Computed minimum optical phonon frequency and maximum zone-centre phonon frequency without LO shift across crystals of space group I-4m2

Here you will find 12 crystals of space group I-4m2 together with their minimum optical phonon frequency and maximum zone-centre phonon frequency without LO shift. Every value comes from a PET-OMAD-S calculation run in UPET 0.3.1.

```
crystal,min. optical phonon at Γ (cm⁻¹),"max. phonon at Γ, no LO shift (cm⁻¹)"
In2GeS4,-109.4,307.80
YSnSbS4,-99.4,256.61
In2GeTe4,-70.2,159.61
Zn2HgSe2S,29.2,277.60
SrZnCuGe2,30.6,224.10
In5BiSb4,30.7,177.02
Al3Ga2In2Sb7,32.2,317.98
SiGe,79.9,467.27
Al2GaAsP2,87.9,430.54
ZrTa3Si4C8,89.8,769.87
TaMoN,153.1,635.32
B7PN6,243.5,1189.48
```

Crystals with a higher minimum optical phonon frequency tend to have a higher maximum zone-centre phonon frequency without LO shift as well, though not in every case. One exception is In5BiSb4. Its minimum optical phonon frequency is higher than that of In2GeS4 (30.7 cm⁻¹ against -109.4 cm⁻¹), yet its maximum zone-centre phonon frequency without LO shift is lower (177.02 cm⁻¹ against 307.80 cm⁻¹). The minimum optical phonon frequency spans from -109.4 cm⁻¹ for In2GeS4 up to 243.5 cm⁻¹ for B7PN6. A quick reminder about the table: imaginary phonon frequencies are listed as negative numbers, and any of them means the structure is not stable in this form.